# The density of states near the Fermi level, volume per atom and density of crystals that contain tantalum

The values in the table below are the density of states near the Fermi level, volume per atom and density of 8 crystals that contain tantalum, calculated with LDA using VASP 6.6.1.

| crystal | structure | DOS within 0.2 eV of the Fermi level (states/eV per atom) | volume per atom (Å³) | density (g/cm³) |
|---|---|---|---|---|
| ScTi6Ta | P-6m2 | 1.1 | 16.9 | 6.310 |
| Ta3Cu4 | I4/mmm | 0.7 | 13.8 | 13.709 |
| TaWGe | P4/nmm | 0.7 | 15.9 | 15.185 |
| ZrTaSi2 | Pmmm | 0.5 | 16.2 | 8.418 |
| TaMo5 | P2/m | 0.5 | 15.4 | 11.840 |
| Ta3CN2 | R32 | 0.4 | 10.7 | 15.088 |
| TiTaC2 | R3m | 0.4 | 13.1 | 8.011 |
| NaSrTa2O6 | Cmmm | 0.2 | 12.3 | 7.694 |

ScTi6Ta comes out with the highest density of states near the Fermi level in the table (1.1 states/eV per atom), and NaSrTa2O6 with the lowest density of states near the Fermi level (0.2 states/eV per atom). The density of states near the Fermi level follows the volume per atom fairly well, in the sense that crystals whose volume per atom is larger mostly have a higher density of states near the Fermi level too. ZrTaSi2 and Ta3Cu4 go against the trend. With a volume per atom of 16.2 Å³, ZrTaSi2 lies above Ta3Cu4 at 13.8 Å³, while its density of states near the Fermi level is lower, at 0.5 states/eV per atom against 0.7 states/eV per atom.